# Table of maximum zone-centre phonon frequency without LO shift, bulk modulus and Poisson's ratio for crystals that contain cobalt

This table collects calculated maximum zone-centre phonon frequency without LO shift, bulk modulus and Poisson's ratio for 14 crystals that contain cobalt, obtained with EAM in LAMMPS. Values of mean atomic mass follow from each formula and are not outputs of the calculations.

```
crystal             max. phonon at Γ, no LO shift (cm⁻¹)  bulk modulus (GPa)  Poisson's ratio  mean atomic mass (u)
Al8CoNi7 (Pmmm)                                    395.6                 162            0.306                  42.9
Ta3AlCo8 (C2/m)                                    371.3                 207            0.360                  86.8
CoNi2Cu (R-3m)                                     312.2                 161            0.299                  60.0
Co2NiCu3 (P-3m1)                                   306.1                 146            0.317                  61.2
Co3Ni2Ag (P-3m1)                                   302.5                 141            0.351                  67.0
Co5NiPd (Cm)                                       291.3                 172            0.354                  65.7
FeCo4Ni4 (I4/mmm)                                  274.7                 172            0.325                  58.5
CoNiCu (P3m1)                                      271.3                 155            0.302                  60.4
Co3Ag (I4/mmm)                                     261.3                 160            0.367                  71.2
Co2PdPt (P2_1/m)                                   260.5                 219            0.374                 104.8
Fe2CoNi2Pt3 (Cmmm)                                 259.9                 196            0.383                 109.2
Fe2CoNi2Pd3 (Amm2)                                 258.0                 161            0.360                  75.9
CoCu2Ag (Cmmm)                                     254.5                 123            0.383                  73.5
CoAg3 (Cu3Au type)                                 200.4                 126            0.336                  95.6
```

Where the mean atomic mass is higher, the Poisson's ratio is usually higher too. CoAg3 has a higher mean atomic mass than Co3Ag (95.6 u against 71.2 u), yet its Poisson's ratio is lower: 0.336 against 0.367. Averaged over the 9 crystals that contain nickel, the Poisson's ratio is 0.333, compared with 0.364 for the rest.